### Calculated maximum atomic spin moment and maximum gap near the Fermi level, point defects in crystals that contain nitrogen

The following table holds maximum atomic spin moment and maximum gap near the Fermi level of 12 point defects in crystals that contain nitrogen, as computed with PBE in SIESTA. The structures come from an earlier relaxation with r2SCAN, a different method from the one used here.

| crystal | crystal structure | defect | max. spin moment of an atom (μB) | max. gap near the Fermi level (eV) |
|---|---|---|---|---|
| ScAlGa2In2N6 | Cm | C-doped, cell of 36 atoms | 0.4 | 0.8 |
| Hf3N4 | I-43d | N interstitial, cell of 29 atoms | 0.2 | 0.9 |
| Li4HN | I4_1/a | C-doped, cell of 24 atoms | 0.6 | 1.0 |
| Al3InN4 | P-43m | Fe-doped, cell of 32 atoms | 3.8 | 1.3 |
| Si2GeN4 | P1 | N vacancy (site 8 of 16), cell of 27 atoms | 0.3 | 1.8 |
| HfGe5N8 | I-4 | Al-doped, cell of 28 atoms | 0.1 | 1.8 |
| Mg2SiGeN4 | I-4 | Si vacancy, cell of 39 atoms | 0.7 | 2.1 |
| Al5InN6 | Cm | C-doped, cell of 36 atoms | 0.4 | 2.2 |
| Al4InN5 | R-3m | N interstitial, cell of 41 atoms | 0.3 | 2.3 |
| Si3Ge3N8 | Pm | Si vacancy (site 1 of 3), cell of 27 atoms | 0.6 | 2.3 |
| AlBN2 | P-4m2 | Pb-doped, cell of 32 atoms | 0.2 | 2.4 |
| NaCNO | R3m | N vacancy, cell of 51 atoms | 0.6 | 4.3 |

The maximum gap near the Fermi level spans from 0.8 eV for C-doped ScAlGa2In2N6 to 4.3 eV for the N vacancy in NaCNO. We find no clear link between the maximum gap near the Fermi level and the maximum atomic spin moment for these crystals.